### Table of defect formation energy and maximum shift of a host atom: platinum vacancies

The table lists defect formation energy and maximum shift of a host atom for 15 platinum vacancies, calculated with PET-OMAD-S in UPET 0.3.1.

```
crystal      crystal structure                                                                               defect  defect formation energy (eV)  max. shift of a host atom (Å)
AlPtMo6                   Pm-3                                                         Pt vacancy, cell of 31 atoms                           4.2                           0.05
Cu3AgPt                    R3m                                                         Pt vacancy, cell of 34 atoms                           1.6                           0.06
PtS                   P4_2/mmc                Pt vacancy, +1.5% biaxial strain in the (001) plane, cell of 31 atoms                           1.7                           0.08
Al3Pt2                   P-3m1                                                         Pt vacancy, cell of 44 atoms                           3.2                           0.08
LiPdPt6                 P4/mmm                                 Pt vacancy (next to 4 Pd and 8 Pt), cell of 31 atoms                           1.4                           0.11
AgPt3                     Cmmm  Pt vacancy (site 1 of 2), +0.5% biaxial strain in the (110) plane, cell of 31 atoms                           1.3                           0.13
PtTe2                CdI2 type                                                         Pt vacancy, cell of 26 atoms                           0.8                           0.17
Pd2Pt2Si3Ge                 Pm                           Pt vacancy (next to 2 Ge, 4 Pd and 4 Si), cell of 31 atoms                           2.2                           0.21
PtIrSi2                 P2_1/m                                                         Pt vacancy, cell of 31 atoms                           2.5                           0.22
PdPtSi2                 P2_1/m                                                         Pt vacancy, cell of 31 atoms                           2.3                           0.22
PtSi                      Pnma                                                         Pt vacancy, cell of 31 atoms                           0.5                           0.23
ZrPtGe2                 Pmn2_1                                                         Pt vacancy, cell of 31 atoms                           1.7                           0.24
TiPt3Si4                    Pm                                           Pt vacancy (site 1 of 3), cell of 31 atoms                           2.0                           0.25
PdPtSiGe                Pmc2_1                                                         Pt vacancy, cell of 31 atoms                           1.5                           0.25
Ti2NiPtSi2              Pmn2_1                                                         Pt vacancy, cell of 23 atoms                           2.9                           0.31
```

Maximum shift of a host atom ranges from 0.05 Å for the Pt vacancy in AlPtMo6 to 0.31 Å for the Pt vacancy in Ti2NiPtSi2. Sorting by defect formation energy leaves the maximum shift of a host atom without a clear pattern. The 7 crystals that contain silicon have a mean maximum shift of a host atom of 0.24 Å. The others average 0.12 Å. Defect energies are for neutral defects, with atoms exchanged with the pure elements.